What follows is a table of band gap, reflectance at 589 nm and refractive index at 193 nm for 15 crystals of three elements, all of it calculated with TASK in VASP. Before these calculations, I had relaxed the crystal structures with HSE06.

| crystal | structure | band gap (eV) | reflectance at 589 nm (%) | refractive index at 193 nm |
|---|---|---|---|---|
| Mg5HgO6 | P-6m2 | 0.69 | 6.18 | 1.79 |
| BeGeP2 | I-42d | 1.36 | 27.26 | 2.32 |
| Mg3BN3 | P4/mmm | 1.55 | 12.24 | 2.20 |
| CaAg2S2 | P-3m1 | 1.98 | 19.20 | 2.38 |
| CuBSe2 | I-42d | 2.11 | 25.27 | 2.65 |
| MgGeP2 | I-42d | 2.21 | 24.26 | 2.15 |
| CuBS2 | I-42d | 2.27 | 22.81 | 2.05 |
| Ga2TeS2 | I4_1md | 3.13 | 17.27 | 2.21 |
| Mg5CdO6 | P-6m2 | 3.25 | 5.67 | 1.74 |
| Al2TeS2 | I4_1md | 3.82 | 14.23 | 2.93 |
| Mg5ZnO6 | P-6m2 | 4.45 | 5.23 | 1.73 |
| LaAlO3 | cubic perovskite | 4.86 | 10.95 | 2.58 |
| Ca2GeO4 | I4/mmm | 4.98 | 8.06 | 2.14 |
| SiC2N4 | Pn-3m | 5.58 | 5.26 | 1.92 |
| MgSiO3 | Cmcm | 7.60 | 6.11 | 1.76 |

The refractive indices at 193 nm range from 1.73 for Mg5ZnO6 up to 2.93 for Al2TeS2. The refractive index at 193 nm and the reflectance at 589 nm largely move in step: the higher the one, the higher the other, as a rule.

The tendency does not hold for LaAlO3 compared with MgGeP2. Although the refractive index at 193 nm of LaAlO3 is higher (2.58 against 2.15), its reflectance at 589 nm, 10.95 %, is lower than the 24.26 % of MgGeP2. I found another exception in Al2TeS2 and BeGeP2. Although Al2TeS2 has the higher refractive index at 193 nm of the two, 2.93 versus 2.32, its reflectance at 589 nm is lower: 14.23 % against 27.26 % for BeGeP2. With a refractive index at 193 nm of 2.15 for MgGeP2 and 2.14 for Ca2GeO4, the two are nearly alike in that respect. Their reflectances at 589 nm, 24.26 % and 8.06 %, are not. Consider Mg5ZnO6 1.73, Mg5CdO6 1.74, Mg5HgO6 1.79. Each step swaps one element for the next one down its group, and each step brings a rise in refractive index at 193 nm. Averaging the refractive index at 193 nm gives 1.90 for the 6 crystals that contain magnesium and 2.35 for all the others.